Table of mean nearest-neighbour distance, band gap and density for crystals of space group Amm2 that contain sulfur

Below are calculated mean nearest-neighbour distance, band gap and density for 16 crystals of space group Amm2 that contain sulfur. Method: PBE, program: VASP 6.6.1. The mean atomic mass column isn't a calculated result. It follows directly from the formula.

\begin{tabular}{lrrrr}
\hline
crystal & mean atomic mass (u) & mean nearest-neighbour distance (Å) & band gap (eV) & density (g/cm³) \\
\hline
KLiAu2S2 & 84.02 & 2.51 & 1.884 & 5.3 \\
Cd4SeS3 & 78.10 & 2.58 & 0.786 & 4.8 \\
Ca2Zr2Se5S & 68.95 & 2.68 & 0.000 & 4.0 \\
RbHf2AlS5O & 64.57 & 2.31 & 1.062 & 4.6 \\
Ca2Ir2S5O & 64.09 & 2.35 & 0.284 & 5.9 \\
MgCdSn2S4 & 62.80 & 2.55 & 1.843 & 3.6 \\
Zn4TeS3 & 60.66 & 2.40 & 0.633 & 4.5 \\
Zn3CdSeS3 & 60.46 & 2.41 & 0.999 & 4.5 \\
TaVS5 & 56.03 & 2.34 & 0.000 & 3.9 \\
MgZn3TeS3 & 55.53 & 2.41 & 1.116 & 4.0 \\
ZrGeS3O & 46.01 & 2.23 & 0.000 & 4.0 \\
Mg3ZnTeS3 & 45.26 & 2.46 & 1.642 & 3.0 \\
Mg3ZnSeS3 & 39.18 & 2.43 & 2.370 & 2.8 \\
Cd2SeSO8 & 38.65 & 1.70 & 2.075 & 4.4 \\
MoTeSO9 & 33.30 & 1.71 & 0.227 & 2.9 \\
Na2LiS3 & 24.85 & 2.47 & 0.637 & 2.0 \\
\hline
\end{tabular}

The density runs from 2.0 g/cm³ for Na2LiS3 up to 5.9 g/cm³ for Ca2Ir2S5O. Density and mean atomic mass tend to move together here. The crystals with a higher density mostly show a higher mean atomic mass. Compare Cd2SeSO8 and MgCdSn2S4: Cd2SeSO8 has a density of 4.4 g/cm³ and MgCdSn2S4 one of 3.6 g/cm³, so Cd2SeSO8 has the higher density. Its mean atomic mass is lower, though: 38.65 u for Cd2SeSO8, 62.80 u for MgCdSn2S4. MgCdSn2S4 comes out less dense than Cd2SeSO8 despite its heavier atoms. This follows from the volume per atom: 29.3 Å³ for MgCdSn2S4, 14.5 Å³ for Cd2SeSO8. With density equal to mass over volume per atom, the extra room wins. Zn4TeS3 and Ca2Zr2Se5S are another exception: Zn4TeS3 has the higher density (4.5 g/cm³ against 4.0 g/cm³), yet its mean atomic mass is lower (60.66 u against 68.95 u). The atoms of Ca2Zr2Se5S take up more room than those of Zn4TeS3 (28.7 Å³ against 22.4 Å³ per atom). That alone makes Ca2Zr2Se5S the less dense crystal, even though its atoms are heavier, because density is mean atomic mass over volume per atom. For the 4 crystals that contain magnesium, the density averages 3.4 g/cm³. The others average 4.2 g/cm³. Measured band gaps are usually larger than those calculated with PBE.